The table lists formation energy and band gap for 9 crystals that contain cadmium, calculated with r2SCAN+D4 in VASP. The mean atomic mass is derived from the formula alone.

| crystal | structure | formation energy (eV/atom) | mean atomic mass (u) | band gap (eV) |
|---|---|---|---|---|
| CdSe | rock salt | -0.66 | 95.7 | 0.0 |
| CdHgS2 | P-4m2 | -0.53 | 94.3 | 0.6 |
| CdS | rock salt | -0.77 | 72.2 | 0.7 |
| CdS | NiAs type | -0.72 | 72.2 | 1.3 |
| CdS | wurtzite | -0.83 | 72.2 | 1.6 |
| Zn4CdSe2S3 | R3m | -0.89 | 62.8 | 1.8 |
| MgCdO2 | P3m1 | -2.05 | 42.2 | 1.3 |
| Be4CdSe2S3 | R3m | -0.98 | 40.3 | 2.5 |
| CdH2O2 | P3m1 | -0.99 | 29.3 | 1.7 |

As band gap rises, mean atomic mass mostly falls. Compare CdS (wurtzite) with MgCdO2. With 1.6 eV, CdS (wurtzite) has the larger band gap (against 1.3 eV), yet its mean atomic mass of 72.2 u is higher than the 42.2 u of MgCdO2. Of all entries, Be4CdSe2S3 has the largest band gap (2.5 eV) and CdSe the smallest (0.0 eV).